Here you will find 9 zirconium-doped crystals, each with its distance to the site's neighbours and substitution energy. None of these values are measured. They come from PET-OMAD-S calculations run in UPET 0.3.1.

```
crystal  crystal structure                      defect  mean distance to neighbours (Å)  substitution energy (eV)
BiVO4               I4_1/a  Zr-doped, cell of 24 atoms                             1.99                      −0.7
NbN              NiAs type  Zr-doped, cell of 36 atoms                             2.24                      −1.2
Hf5N4                 R-3m  Zr-doped, cell of 36 atoms                             2.28                      −0.1
MoP2                Cmc2_1  Zr-doped, cell of 36 atoms                             2.57                      −0.4
TiAlCu2            Heusler  Zr-doped, cell of 32 atoms                             2.67                      −0.1
ScPtSb        half-Heusler  Zr-doped, cell of 48 atoms                             2.71                       0.6
TiSi                  Cmmm  Zr-doped, cell of 32 atoms                             2.80                       0.2
LuSe             rock salt  Zr-doped, cell of 32 atoms                             2.81                      −0.6
YSi2              I4_1/amd  Zr-doped, cell of 30 atoms                             3.00                       0.7
```

Across the table, a larger distance to the site's neighbours tends to go with a higher substitution energy. Compare Zr-doped LuSe with Zr-doped Hf5N4. Although Zr-doped LuSe has the larger distance to the site's neighbours (2.81 Å, against 2.28 Å), its substitution energy of −0.6 eV is lower than the −0.1 eV of Zr-doped Hf5N4. The distance to the site's neighbours ranges from 1.99 Å for Zr-doped BiVO4 to 3.00 Å for Zr-doped YSi2. Only neutral defects are included, and the energies assume atoms are exchanged with the pure elements.